# Computed electron affinity and minimum direct gap of single layers

The table below contains 13 single layers. For each of them it gives the electron affinity and minimum direct gap, which were calculated with vdW-DF-cx using SIESTA 5.4.2.

```
crystal   electron affinity (eV)  minimum direct gap (eV)
HfTiS4                     5.618                     0.60
AlCl3                      2.418                     5.41
CaH2O2                     0.895                     4.06
BiSbBr6                    4.289                     2.71
ZnCl2                      3.257                     4.53
HfSnS4                     6.329                     0.90
MgIn2Se4                   4.452                     0.80
ZrTi2S6                    5.752                     0.36
LaI3                       3.771                     2.98
GaSe                       3.713                     2.18
MoTe2                      3.867                     1.11
WMoS4                      4.043                     1.83
BP                         4.221                     0.95
```

- The electron affinity ranges from 0.895 eV for CaH2O2 to 6.329 eV for HfSnS4.
- There is a tendency, with some exceptions, for the electron affinity to be smaller in crystals where the minimum direct gap is larger.
- BiSbBr6 and MoTe2 go against this tendency. The minimum direct gap of BiSbBr6 (2.71 eV) is larger than that of MoTe2 (1.11 eV), yet its electron affinity (4.289 eV) is larger than the electron affinity of MoTe2 (3.867 eV).
- For the 4 crystals in the table that contain sulfur, the electron affinity averages 5.436 eV, while the remaining crystals average 3.431 eV.